# The mean nearest-neighbour distance and density of crystals that contain germanium

Using VASP 6.6.1 and PBE, we calculated the mean nearest-neighbour distance and density for 15 crystals that contain germanium, and the table shows the results. One property here is not a result of the calculations at all: the mean atomic mass follows from the formula alone.

| crystal | mean nearest-neighbour distance (Å) | density (g/cm³) | mean atomic mass (u) |
|---|---|---|---|
| Hg2GeSe4 (I-4) | 2.50 | 6.62 | 112.81 |
| EuRu2Ge2 (I4/mmm) | 2.62 | 8.84 | 99.87 |
| ZnGeTe2 (R-3m) | 2.92 | 6.42 | 98.30 |
| HfTiNb2Ge8 (C222) | 2.66 | 8.21 | 82.77 |
| Ge3As4 (P6_3/m) | 2.51 | 4.42 | 73.94 |
| ZrTiGe2 (Pmn2_1) | 2.66 | 6.69 | 71.09 |
| Si2Ge3Sn2C (Fmm2) | 2.22 | 4.99 | 65.44 |
| TiGe2 (Fddd) | 2.64 | 6.62 | 64.38 |
| Ge2SnS3 (P-3m1) | 2.76 | 4.61 | 60.02 |
| HfTi3Si6Ge2 (P2) | 2.60 | 5.79 | 52.99 |
| Y2HfGeO7 (Cm) | 1.92 | 5.29 | 49.18 |
| ZrHfGe2O8 (I-4) | 1.85 | 7.05 | 45.25 |
| Li6WGeS8 (P-42m) | 2.31 | 2.10 | 34.66 |
| SiGeO4 (Ima2) | 1.66 | 2.18 | 27.45 |
| SiGeO4 (P-3m1) | 1.66 | 2.38 | 27.45 |

There is a clear tendency here for a higher mean atomic mass to come with a larger mean nearest-neighbour distance. Hg2GeSe4 and Ge2SnS3 go against this trend. Hg2GeSe4 has the higher mean atomic mass (112.81 u against 60.02 u), yet its mean nearest-neighbour distance is smaller, at 2.50 Å against 2.76 Å.